For 9 films with (100) faces, the surface energy, minimum direct gap and mean nearest-neighbour distance given below were calculated with PBEsol, using the unnamed code.

```
crystal	crystal structure	film	surface energy (J/m²)	minimum direct gap (eV)	mean nearest-neighbour distance (Å)
AlGa2N3(100)	Imm2	6.3 Å	2.089	2.1	1.8533
ZnAlNO(100)	Pca2_1	13.7 Å	1.633	1.8	1.8404
TiO2(100)	Pbcn	4.5 Å	1.212	3.1	1.7834
KLaTiO4(100)	P4/nmm	5.7 Å	0.948	2.6	2.0827
Li3SbO4(100)	I4/mmm	10.4 Å	0.663	1.9	1.9803
Ga2InAs3(100)	Imm2	6.1 Å	0.660	0.8	2.4738
Ga2In3As5(100)	Imm2	8.4 Å	0.573	1.0	2.5114
Ba2HfSe4(100)	I4/mmm	10.2 Å	0.380	1.3	2.7432
Zn2CdTe3(100)	I-4m2	11.0 Å	0.302	1.5	2.6333
```

The largest and smallest values of the minimum direct gap are those of TiO2(100) (3.1 eV) and Ga2InAs3(100) (0.8 eV). Where the mean nearest-neighbour distance is larger, the minimum direct gap is mostly smaller. Contrary to this tendency, the minimum direct gap of KLaTiO4(100) (2.6 eV) is larger than that of ZnAlNO(100) (1.8 eV), even though the mean nearest-neighbour distance of KLaTiO4(100) (2.0827 Å) is larger than that of ZnAlNO(100) (1.8404 Å). Another exception concerns Ba2HfSe4(100) and Ga2InAs3(100). The mean nearest-neighbour distance of Ba2HfSe4(100), 2.7432 Å, is larger than that of Ga2InAs3(100), 2.4738 Å, yet the minimum direct gap of Ba2HfSe4(100), 1.3 eV, is larger than that of Ga2InAs3(100), 0.8 eV. The mean minimum direct gap is 2.4 eV for the 4 crystals that contain oxygen and 1.3 eV for the rest.